# Computed density and volume per atom for crystals with the rock-salt structure

Below are 11 crystals with the rock-salt structure. The density and volume per atom shown for them are SevenNet-0 results from SevenNet. Keep in mind that the mean atomic mass is not computed. It is fixed by the formula.

| crystal | mean atomic mass (u) | density (g/cm³) | volume per atom (Å³) |
|---|---|---|---|
| MoC | 54 | 8.542 | 10.49 |
| TbAs | 117 | 7.733 | 25.11 |
| ZrN | 53 | 7.107 | 12.29 |
| CuO | 40 | 6.945 | 9.51 |
| ZrAs | 83 | 6.702 | 20.58 |
| SnAs | 97 | 6.496 | 24.75 |
| GaAs | 72 | 6.250 | 19.22 |
| VH | 26 | 5.622 | 7.67 |
| ZrP | 61 | 5.444 | 18.64 |
| ZnS | 49 | 4.846 | 16.69 |
| AlP | 29 | 2.969 | 16.21 |

- In the table, TbAs has the largest volume per atom. That value is 25.11 Å³. At the other end sits VH, with 7.67 Å³.
- Now compare the volume per atom with the mean atomic mass. Crystals whose volume per atom is larger mostly have a higher mean atomic mass too. This is a tendency, not a strict rule.
- Compare ZnS with MoC. The volume per atom is 16.69 Å³ for ZnS and 10.49 Å³ for MoC. The mean atomic mass is 49 u for ZnS and 54 u for MoC. So here the trend breaks, since the mean atomic mass of ZnS is lower.
- Group the crystals. The 4 that contain arsenic have a mean volume per atom of 22.41 Å³. The remaining ones have a mean of 13.07 Å³.
- Take this series: ZrN 12.29 Å³, ZrP 18.64 Å³, ZrAs 20.58 Å³. One element steps down its group. With each step the volume per atom increases.